Computed defect formation energy and outward shift of the neighbours: point defects in crystals that contain tellurium

The defect formation energy and outward shift of the neighbours shown here for 11 point defects in crystals that contain tellurium are calculated values. VASP was used, with rev-vdW-DF2 as the method.

```
crystal,crystal structure,defect,defect formation energy (eV),mean outward shift of neighbours (Å)
WMoTe4,P-6m2,"Mo-on-W antisite, cell of 24 atoms",-0.627,0.0
Mo2TeSeS2,P3m1,"Te-on-S antisite (site 2 of 2), cell of 24 atoms",1.281,0.1
Sc2SnTe4,R-3m,"Sn vacancy, cell of 27 atoms",0.568,0.0
NiTeSe,P3m1,"Se vacancy, cell of 26 atoms",1.349,0.2
Pd2TeSe3,Pc,"Se-on-Te antisite, cell of 24 atoms",0.039,-0.1
WMoTe3S,P3m1,"S-on-Te antisite (site 1 of 3), +2.4% biaxial strain in the (0001) plane, cell of 24 atoms",-1.190,-0.1
WMo3Te6Se2,P3m1,"W-on-Te antisite (site 5 of 6), cell of 36 atoms",4.663,-0.2
W2TeSe3,P3m1,"W vacancy (site 3 of 4), cell of 35 atoms",3.209,-0.1
FeTe,P4/nmm,"Te vacancy, cell of 31 atoms",2.365,0.0
NbWTeSe3,P3m1,"Se vacancy (site 1 of 3), cell of 23 atoms",2.518,0.2
ZrHfTe2S2,Pm,"Zr vacancy, cell of 23 atoms",4.721,0.0
```

Among the listed crystals, the defect formation energy is highest for the Zr vacancy in ZrHfTe2S2, at 4.721 eV, and lowest for the S-on-Te antisite in WMoTe3S, at −1.190 eV. When the outward shift of the neighbours and the defect formation energy are compared across the table, no consistent relation is found.

Only neutral defects are considered, and atoms are taken to be exchanged with the pure elements in the energies given.